**Calculated distance to the site's neighbours, change in volume per atom and maximum gap near the Fermi level for point defects in crystals that contain aluminium**

Each row is one of 16 point defects in crystals that contain aluminium, with its calculated distance to the site's neighbours, change in volume per atom and maximum gap near the Fermi level. The method was r2SCAN, and the program was VASP 6.6.1.

\begin{tabular}{lrrrrr}
\hline
crystal & crystal structure & defect & mean distance to neighbours (Å) & change in volume (\%) & max. gap near the Fermi level (eV) \\
\hline
Al3GaO6 & Cm & Si-doped, cell of 30 atoms & 1.83 & 0.344 & 3.780 \\
Al5GaN6 & P31m & 16.7\% O & 1.97 & 2.687 & 3.579 \\
Al2SbAs & P-4m2 & Cd-doped, cell of 32 atoms & 2.70 & 0.954 & 0.879 \\
Sc5AlN6 & P2/m & Se-doped, cell of 24 atoms & 2.46 & 6.545 & 0.506 \\
AlFeBi2O6 & R3 & Pb-doped, cell of 40 atoms & 2.56 & -0.600 & 1.455 \\
Al2Ga2AsP3 & Amm2 & 25\% Cd & 2.50 & 2.497 & 1.381 \\
Al2InSbAs2 & P3m1 & 11.1\% Se & 2.66 & -0.828 & 0.319 \\
AlGaO3 & R32 & 8.33\% F & 2.12 & 4.328 & 3.995 \\
Al3GaIn2Sb6 & Cm & 8.33\% Te & 2.87 & 1.570 & 0.664 \\
YTiAl2O6 & R3 & 12.5\% Pb & 2.41 & 4.956 & 1.617 \\
AlGaIn2O6 & P-6m2 & 16.7\% F & 1.97 & 6.596 & 1.538 \\
ScAlO3 & Pnma & 4.17\% As & 2.39 & 5.279 & 2.259 \\
AlInP2 & P-4m2 & Si-doped, cell of 32 atoms & 2.32 & -0.663 & 1.369 \\
ScAl5N6 & C2/m & S-doped, cell of 36 atoms & 2.28 & 4.255 & 3.147 \\
Al2SiO5 & Pnma & Zn-doped, cell of 32 atoms & 2.03 & 2.160 & 5.354 \\
AlBiO3 & R3c & Ge-doped, cell of 40 atoms & 1.90 & 0.586 & 3.188 \\
\hline
\end{tabular}

Crystals with a larger distance to the site's neighbours tend to have a smaller maximum gap near the Fermi level. AlGaO3 with 8.33% F breaks the tendency. With 2.12 Å, its distance to the site's neighbours is larger than the 1.90 Å of Ge-doped AlBiO3. Its maximum gap near the Fermi level of 3.995 eV is larger than the 3.188 eV of Ge-doped AlBiO3. Zn-doped Al2SiO5 has the largest maximum gap near the Fermi level in the table, 5.354 eV. Al2InSbAs2 with 11.1% Se has the smallest maximum gap near the Fermi level, 0.319 eV.